Calculations with PBE, run in SIESTA 5.4.2, supplied the density and mean nearest-neighbour distance of the 16 crystals of space group Pmma collected in the table below. One column stands apart: the mean atomic mass is read off the formula, not obtained from the calculations.

| crystal | density (g/cm³) | mean atomic mass (u) | mean nearest-neighbour distance (Å) |
|---|---|---|---|
| IrW | 20.6 | 188.03 | 2.74 |
| PtMo | 15.7 | 145.52 | 2.75 |
| ZrHfN2 | 10.3 | 74.43 | 2.29 |
| TaWSi4 | 9.1 | 79.52 | 2.63 |
| TaWO5 | 8.3 | 63.54 | 1.92 |
| HfTaSi4 | 8.3 | 78.63 | 2.56 |
| MgPb | 7.2 | 115.75 | 3.24 |
| TaNbSi4 | 7.0 | 64.37 | 2.54 |
| WMoO5 | 6.9 | 51.40 | 1.91 |
| VWO5 | 6.6 | 44.97 | 1.89 |
| ZrTiGe2 | 6.5 | 71.09 | 2.73 |
| ZrHfO4 | 6.4 | 55.62 | 2.08 |
| InCu3O2 | 5.8 | 56.24 | 1.96 |
| TaNbO4F2 | 5.0 | 46.98 | 1.97 |
| SiSn | 4.3 | 73.40 | 2.56 |
| SiGe | 3.7 | 50.36 | 2.42 |

- There is a general trend linking the two properties. Crystals whose mean atomic mass is higher mostly have a mean nearest-neighbour distance that is larger too.
- The trend does not always hold. TaWO5 has a higher mean atomic mass than SiGe (63.54 u against 50.36 u), yet its mean nearest-neighbour distance is smaller: 1.92 Å compared with 2.42 Å.
- Likewise, the mean atomic mass of HfTaSi4 is higher than that of ZrTiGe2, 78.63 u against 71.09 u, and still its mean nearest-neighbour distance is smaller, with 2.56 Å for HfTaSi4 compared with 2.73 Å for ZrTiGe2.
- The largest mean nearest-neighbour distance in the table belongs to MgPb, at 3.24 Å, while VWO5 sits at the other end with 1.89 Å.